For 12 crystals that contain iodine, the table gives the density, band gap and effective electron mass, all calculated in GPAW 26.7.0 at the PBE level.

| crystal | structure | density (g/cm³) | band gap (eV) | electron mass (mₑ) |
|---|---|---|---|---|
| KNa2SbI6 | P4/m | 3.40 | 0.28 | 0.129 |
| CuAuHgI4 | P222 | 6.12 | 0.47 | 0.153 |
| CuAgIBr | R3m | 5.27 | 0.65 | 0.161 |
| Cs2SnPbI6 | P4/m | 4.51 | 1.01 | 0.167 |
| Bi4PIO4 | C2/m | 8.54 | 0.44 | 0.168 |
| NaAgIBr | R3m | 4.77 | 1.93 | 0.249 |
| Cs3SbAsI9 | P3m1 | 4.34 | 1.56 | 0.307 |
| Rb2Sr2I3Cl3 | Pmmm | 3.05 | 3.56 | 0.403 |
| Cs3ICl2 | P-6m2 | 3.37 | 3.70 | 0.416 |
| Li2HgI4 | I-4 | 4.42 | 2.10 | 0.467 |
| Cs2SnPbI6 | Pmn2_1 | 4.69 | 2.19 | 0.575 |
| KMnI3 | P6_3/mmc | 3.97 | 1.73 | 1.370 |

Crystals with a larger band gap tend to have a larger effective electron mass as well. Rb2Sr2I3Cl3 and KMnI3 go against the trend. With 3.56 eV against 1.73 eV, Rb2Sr2I3Cl3 has the larger band gap, yet its effective electron mass of 0.403 mₑ is smaller than the 1.370 mₑ of KMnI3.

A further case is CuAgIBr compared with Bi4PIO4. With 0.65 eV against 0.44 eV, the band gap of CuAgIBr is larger, yet its effective electron mass is smaller: 0.161 mₑ for CuAgIBr and 0.168 mₑ for Bi4PIO4. The largest band gap in the table belongs to Cs3ICl2, at 3.70 eV, and the smallest band gap belongs to KNa2SbI6, at 0.28 eV.